## Calculated electron affinity, minimum direct gap and ionisation energy of films that contain oxygen

The table lists the electron affinity, minimum direct gap and ionisation energy of 8 films that contain oxygen, all calculated with HSE06@PBE in GPAW. All crystals were taken in structures that had already been relaxed with PBEsol.

```
crystal	crystal structure	film	electron affinity (eV)	minimum direct gap (eV)	ionisation energy (eV)
HfSiO4(110)	F-43m	8.7 Å	4.648	2.5	7.164
MgSnO2(010)	P2_1/m	7.1 Å	2.591	2.7	5.326
AlAgO2(11-20)	R-3m	5.8 Å	3.413	2.8	6.250
Li2ZnGeO4(010)	C2/m	4.4 Å	3.449	3.4	6.833
Ta2O5(010)	Pmmn	19.5 Å	4.022	3.8	6.814
HfSnO4(010)	–	7 Å, O at the surface	5.042	3.9	8.959
LiNbO3(11-20)	R3c	5.1 Å	2.007	5.5	7.509
SiO2(100)	I4_1/amd	5.3 Å	2.281	6.1	8.226
```

Crystals with a higher ionisation energy mostly had a larger minimum direct gap as well. HfSiO4(110) and AlAgO2(11-20) went against this. With an ionisation energy of 7.164 eV, HfSiO4(110) exceeded AlAgO2(11-20), at 6.250 eV, yet the minimum direct gap of HfSiO4(110) was 2.5 eV and thus smaller than the 2.8 eV of AlAgO2(11-20).